12 crystals that contain gallium listed. Their minimum direct gap and formation energy were calculated with PBEsol, run in SIESTA 5.4.2. Mean atomic mass is not a calculated result. It follows from the formula.

```
crystal	structure	minimum direct gap (eV)	mean atomic mass (u)	formation energy (eV/atom)
GaIn2AsP2	I-4m2	0.53	72.7	-0.235
AlGa3P3N	Pmm2	0.63	42.9	-0.462
LiGaO2	P4/mmm	0.82	27.2	-1.939
Cs2GaCuCl6	P-3m1	0.93	61.2	-1.569
GaInHgS4	Aem2	0.98	73.3	-0.551
MgGaInTe4	I-4	1.25	102.7	-0.445
Y2ScGaN4	R3m	1.30	43.6	-1.635
Zn2GaIn3O8	R-3m	1.40	48.1	-1.747
Sc4Ga3N7	Cm	1.48	34.8	-1.471
YScGaN3	P3m1	1.72	40.9	-1.538
Sc7GaN8	Pmm2	2.31	31.0	-1.777
ScAlGa2O6	R-3	3.65	30.7	-2.590
```

For formation energy, GaIn2AsP2 is at the top with -0.235 eV/atom and ScAlGa2O6 at the bottom with -2.590 eV/atom. Trend: higher mean atomic mass, higher formation energy. It holds for most rows, not all.

Zn2GaIn3O8 is an exception with respect to Sc4Ga3N7. Its mean atomic mass is higher (48.1 u against 34.8 u), but its formation energy is lower (-1.747 eV/atom against -1.471 eV/atom). Another exception: Cs2GaCuCl6 against AlGa3P3N. The mean atomic mass of Cs2GaCuCl6 is higher, 61.2 u against 42.9 u. Its formation energy is still lower, -1.569 eV/atom against -0.462 eV/atom. AlGa3P3N and Y2ScGaN4 barely differ in mean atomic mass (42.9 u, 43.6 u). In formation energy they are well apart (-0.462 eV/atom, -1.635 eV/atom). Mean formation energy for the 3 crystals that contain oxygen: -2.092 eV/atom. For the rest: -1.076 eV/atom.